The entries in the table are the band gaps of 10 crystals that contain sulfur, computed with LDA in GPAW. The geometries entering these calculations come from an earlier relaxation with PBE+D3(BJ). Unlike the other columns, the mean atomic mass needs no calculation. It is fixed by the formula alone.

| crystal | band gap (eV) | mean atomic mass (u) |
|---|---|---|
| VSnSe2S2 (P3m1) | 0.000 | 65 |
| HfSnS4 (P2/m) | 0.000 | 71 |
| GaIn3SeS3 (Pm) | 0.475 | 74 |
| HfPtSe2S2 (Pm) | 0.295 | 99 |
| ZrHfTaNbS8 (P2/m) | 0.000 | 67 |
| Ta2WMoS8 (Cm) | 0.000 | 75 |
| Hf3SnS8 (P-3m1) | 0.708 | 76 |
| WMoSe2S2 (Cm) | 0.725 | 84 |
| Hf3Se2S4 (C2/m) | 0.430 | 91 |
| NbMnS4 (P-6m2) | 0.000 | 46 |

Crystals with a higher mean atomic mass tend to have a larger band gap as well, although the trend is not without exceptions. An exception is found in HfPtSe2S2 and Hf3SnS8, where the crystal with the higher mean atomic mass, HfPtSe2S2 (99 u against 76 u), has the smaller band gap, 0.295 eV against 0.708 eV. Band gaps calculated with LDA are usually smaller than measured ones.